For 9 crystals that contain tungsten, the volumes per atom were calculated with PBE using the unnamed code. The results are given in the table below. The values of mean atomic mass were taken from the formulas and were not part of the computed results.

```
crystal     structure  mean atomic mass (u)  volume per atom (Å³)
TaWC2            Cmmm                    97                 14.23
La2WN4         I4/mmm                    74                 14.54
CoW         rock salt                   121                 14.49
ZrWSi            I4mm                   101                 17.23
WTe       zinc blende                   156                 28.70
Al4W5Mo7           P1                   106                 15.71
TiW2N3            R32                    76                 10.02
WGe2            Fm-3m                   110                 19.17
WGe              Cmmm                   128                 18.08
```

On the whole, the volume per atom and the mean atomic mass rose together: crystals whose volume per atom was larger mostly also had a higher mean atomic mass. For ZrWSi and CoW, the relation was reversed: ZrWSi had the larger volume per atom (17.23 Å³, compared with 14.49 Å³), yet its mean atomic mass (101 u) was lower than that of CoW (121 u).